The table lists the effective electron mass, energy above the bulk, minimum direct gap and effective hole mass of 7 single layers, which I calculated with rVV10 in the unnamed plane-wave code.

```
crystal,electron mass (mₑ),energy above the bulk (J/m²),minimum direct gap (eV),hole mass (mₑ)
Tl2O,0.138,0.422,0.964,0.24
GeSe,0.203,0.487,1.226,0.27
MoTe2,0.578,0.457,1.032,0.70
SiBiTe3,0.124,0.356,1.542,0.80
Al2Se5,0.320,0.330,1.533,1.89
GaInS2,0.213,0.312,1.747,3.27
In2SeS,0.202,0.313,1.510,3.56
```

The effective hole mass and the minimum direct gap tend to go together: a larger effective hole mass mostly comes with a larger minimum direct gap. Compared with SiBiTe3, In2SeS has a larger effective hole mass (3.56 mₑ against 0.80 mₑ) and still a minimum direct gap that is smaller (1.510 eV against 1.542 eV). At the top of the range in minimum direct gap is GaInS2 with 1.747 eV, at the bottom Tl2O with 0.964 eV.